Calculations with PET-OMat-S in UPET gave the mean nearest-neighbour distance and density of 13 crystals of space group Cm that contain phosphorus, which are collected in the table below.

```
crystal	mean nearest-neighbour distance (Å)	density (g/cm³)
B2PN	1.667	3.074
In2B4P3N3	1.785	4.699
Al2PN	2.029	2.734
Ga2PN	2.085	4.813
Ga3InAsP3	2.416	4.463
In4As2PN	2.417	5.443
Al2Ga2InAs2P3	2.429	3.989
Al2SbAs2P	2.454	3.809
In6Sb2As2PN	2.530	5.495
TaNb3As2P2	2.568	8.225
In8SbP7	2.592	4.731
In2CdSnAs3P	2.612	5.169
Bi3P	2.821	8.517
```

The table showed a tendency for the density to be higher in crystals where the mean nearest-neighbour distance was larger. One exception was Al2SbAs2P, whose mean nearest-neighbour distance of 2.454 Å was larger than the 2.085 Å of Ga2PN, while its density, 3.809 g/cm³, was lower than that of Ga2PN, 4.813 g/cm³. Although their mean nearest-neighbour distance was almost identical, 2.530 Å for In6Sb2As2PN and 2.568 Å for TaNb3As2P2, the two differed clearly in density, with 5.495 g/cm³ against 8.225 g/cm³.